The band gaps of 12 crystals of space group Cm that contain sulfur follow. They were calculated with CP2K 2026.2, using PBE+D3. Structures: relaxed first with PBE+D3(BJ), a separate method. The mass column needs no calculation. The formula fixes it.

```
crystal       band gap (eV)  mean atomic mass (u)
Ga4Te3Se2S              0.0                 85.17
BiSb3Te3Se2S            0.0                114.71
Ga4Te3SeS2              0.0                 80.48
BiSb3TeSe4S             0.2                104.98
BiSb3Se5S               0.3                100.12
In6Te2Se3S              0.3                101.09
Sb4Te3S3                0.5                 96.60
Sn4Se5S3                0.6                 80.49
SnSeS                   0.7                 76.58
Sn4SeS7                 1.0                 64.85
Ga2SeS                  1.1                 62.62
AlGaIn4Se3S3            1.3                 74.09
```

In most cases a larger band gap goes with a lower mean atomic mass. This is a tendency, not a law. Not every pair fits. For BiSb3Se5S the band gap is 0.3 eV and the mean atomic mass is 100.12 u. For Ga4Te3SeS2 they are 0.0 eV and 80.48 u. The mean atomic mass of BiSb3Se5S is higher, although its band gap is larger.

Measured band gaps are usually larger than those from PBE+D3.